Listed below are 10 crystals that contain arsenic together with their longitudinal speed of sound, band gap and shear modulus. These quantities were computed with PBE, and the calculations were run in VASP.

| crystal | structure | longitudinal speed of sound (km/s) | band gap (eV) | shear modulus (GPa) |
|---|---|---|---|---|
| B3SbAs2 | Imm2 | 6.912 | 0.85 | 107.57 |
| Ta2AsP | Imm2 | 5.348 | 0.00 | 106.06 |
| BeGeAs2 | I-42d | 5.413 | 0.62 | 51.80 |
| Ga2BAs3 | P3m1 | 5.216 | 0.00 | 48.90 |
| Li4Zn4As3P | P-43m | 5.093 | 0.75 | 42.77 |
| Al3As2P | Imm2 | 6.330 | 1.47 | 42.19 |
| Ga4SbAsP2 | Cm | 4.968 | 0.00 | 40.93 |
| AlIn4As5 | Cm | 4.202 | 0.00 | 27.56 |
| Li2AsPSe4 | P1 | 3.061 | 0.65 | 13.83 |
| CaMgAsI | Pmm2 | 3.167 | 1.06 | 4.55 |

Of all the entries, B3SbAs2 shows the highest shear modulus (107.57 GPa), while CaMgAsI shows the lowest shear modulus (4.55 GPa). The table shows a tendency for the shear modulus to increase along with the longitudinal speed of sound, such that crystals with a higher longitudinal speed of sound mostly have a higher shear modulus. A counterexample is provided by Al3As2P and Ta2AsP. With a longitudinal speed of sound of 6.330 km/s, Al3As2P exceeds the 5.348 km/s of Ta2AsP in this respect, yet its shear modulus is lower: 42.19 GPa, as opposed to 106.06 GPa for Ta2AsP. With longitudinal speeds of sound of 5.348 km/s and 5.413 km/s, Ta2AsP and BeGeAs2 are nearly alike in this respect. Their shear moduli, however, are 106.06 GPa and 51.80 GPa respectively.